In this section we turn to 11 crystals that contain selenium, whose Young's modulus and mean nearest-neighbour distance were calculated with r2SCAN using the unnamed plane-wave code and are set out in the table below.

| crystal | structure | Young's modulus (GPa) | mean nearest-neighbour distance (Å) |
|---|---|---|---|
| HgSe | wurtzite | 36.56 | 2.6761 |
| Mg3Te2Se | P3m1 | 39.33 | 2.6835 |
| FeCu3Se2S2 | Cmm2 | 52.64 | 2.2792 |
| In2Cu2TeSeS2 | P1 | 62.26 | 2.4049 |
| NaAsSe2 | R-3m | 73.01 | 2.7880 |
| CaSn3Se4 | Pm-3m | 76.19 | 3.0023 |
| PdPt3Se8 | R-3 | 81.79 | 2.5491 |
| Sc2Se3 | Immm | 85.97 | 2.6874 |
| Y4Se3 | R-3m | 97.27 | 2.8622 |
| Lu4SeS3 | Pm-3m | 114.77 | 2.7130 |
| FeSe2 | Pnnm | 240.54 | 2.3611 |

In this table the mean nearest-neighbour distance does not follow the Young's modulus in any evident manner. Among these crystals the Young's modulus is highest for FeSe2, at 240.54 GPa, and lowest for HgSe, at 36.56 GPa.